All surface energy and density of states near the Fermi level values for the 8 films with (10-10) faces that contain antimony below were calculated in Quantum ESPRESSO at the PBEsol level.

| crystal | crystal structure | film | surface energy (J/m²) | DOS within 0.2 eV of the Fermi level (states/eV per atom) |
|---|---|---|---|---|
| FeSb(10-10) | NiAs type | 13.7 Å | 1.36 | 1.145 |
| CrSb(10-10) | NiAs type | 6.8 Å | 1.18 | 0.562 |
| MnSb(10-10) | NiAs type | 10.3 Å | 1.03 | 0.591 |
| NiSb(10-10) | NiAs type | 13.6 Å | 1.00 | 0.600 |
| CrPdSb2(10-10) | P-3m1 | 7.1 Å | 0.92 | 0.554 |
| CrPtSb2(10-10) | P-3m1 | 7.1 Å | 0.86 | 0.478 |
| NiCuSb2(10-10) | P-3m1 | 3.5 Å | 0.71 | 0.481 |
| CuAuSb2(10-10) | P-3m1 | 3.7 Å | 0.41 | 0.247 |

In general, a higher density of states near the Fermi level goes along with a higher surface energy in this set. NiSb(10-10) and CrSb(10-10) go against this: NiSb(10-10) has the higher density of states near the Fermi level of the two (0.600 states/eV per atom against 0.562 states/eV per atom), yet its surface energy is lower (1.00 J/m² against 1.18 J/m²). The surface energy ranges from 0.41 J/m² for CuAuSb2(10-10) up to 1.36 J/m² for FeSb(10-10).